Table entries give the elastic constant C11 and maximum zone-centre phonon frequency without LO shift for 7 crystals of four elements. These values come from PBEsol calculations carried out in the unnamed plane-wave code.

```
crystal             C11 (GPa)  max. phonon at Γ, no LO shift (cm⁻¹)
HfNbW2N4 (P3m1)         595.1                                   646
ScAlIn2O6 (R3)          324.2                                   632
Ti2Pt2SiGe (R3m)        278.8                                   325
InCu2BSe4 (I-4)         105.1                                   527
AlCd2AgSe4 (I-42m)       71.3                                   341
GaAuSnS4 (I-4)           49.7                                   346
Cs3K2AgSb2 (R-3m)        30.1                                   183
```

Where the maximum zone-centre phonon frequency without LO shift is higher, the elastic constant C11 is mostly higher too. GaAuSnS4 and Ti2Pt2SiGe run against this tendency. GaAuSnS4 has the higher maximum zone-centre phonon frequency without LO shift (346 cm⁻¹ against 325 cm⁻¹), yet its elastic constant C11 is lower (49.7 GPa against 278.8 GPa).